### Crystals of space group P-4m2 compared by elastic constant C33 and volume per atom

The table lists the elastic constant C33 and volume per atom of 12 crystals of space group P-4m2, calculated with PBEsol in VASP.

| crystal | C33 (GPa) | volume per atom (Å³) |
|---|---|---|
| Hg4TeS3 | 63.14 | 27.63 |
| NaZnCuTe2 | 72.24 | 24.99 |
| Ga3InSb4 | 73.54 | 30.08 |
| Zn4Se3S | 92.14 | 21.59 |
| CdZnS2 | 92.97 | 21.87 |
| GaAl3As4 | 107.90 | 22.88 |
| AlGa3As2P2 | 117.90 | 21.45 |
| LiAgSnN2 | 122.59 | 13.76 |
| AlGa3As2N2 | 141.96 | 15.88 |
| Pt2BrN | 261.24 | 16.18 |
| TiSi3C4 | 342.95 | 10.98 |
| GeC3 | 625.62 | 8.51 |

The table shows a tendency for the elastic constant C33 to decrease as the volume per atom increases. Compare GaAl3As4 with Zn4Se3S: GaAl3As4 has the larger volume per atom (22.88 Å³ versus 21.59 Å³) but the higher elastic constant C33 (107.90 GPa versus 92.14 GPa). Hg4TeS3 shows the lowest elastic constant C33, 63.14 GPa, and GeC3 the highest, 625.62 GPa.